# Crystals that contain gallium: calculated density and volume per atom

We calculated the density and volume per atom of 15 crystals that contain gallium with PET-OMAD-S+D3(BJ), using UPET 0.3.1, and collect the results in the table below. Unlike the other columns, the mean atomic mass does not result from the calculations and is obtained from the formula alone.

```
crystal       structure  density (g/cm³)  volume per atom (Å³)  mean atomic mass (u)
GaB5N6            P-62m             3.07                   9.4                 17.32
Be2GaN2Cl         P-6m2             4.34                   9.6                 25.20
AlGaAg2O4          C2/m             7.40                  10.6                 47.06
AlGa2N3          P6_3mc             5.30                  10.9                 34.74
ScAl4GaIn2N8         Cm             4.87                  12.0                 35.27
AlGaInN3           P2_1             5.83                  12.0                 42.26
SrLaGaO4           I4mm             6.56                  13.0                 51.46
AlGa2In3AsN5       P3m1             6.20                  14.6                 54.65
Al3Ga2As3P2         R3m             3.98                  21.2                 50.71
Ga3AlAs4            R3m             5.04                  22.1                 66.98
GaInP2             P3m1             4.63                  22.1                 61.62
AlGaIn4P6          P3m1             4.46                  23.0                 61.82
AlGa2Sb3          I-4m2             5.31                  27.7                 88.62
GaIn2Sb2As         Imm2             5.85                  29.2                102.97
GaInSb2            P3m1             5.85                  30.4                107.02
```

A larger volume per atom is, for most of the crystals, accompanied by a higher mean atomic mass. This trend is not without exceptions. ScAl4GaIn2N8 has a larger volume per atom than AlGaAg2O4 (12.0 Å³ against 10.6 Å³), yet its mean atomic mass is lower (35.27 u against 47.06 u). The largest volume per atom in the table belongs to GaInSb2 (30.4 Å³) and the smallest volume per atom to GaB5N6 (9.4 Å³).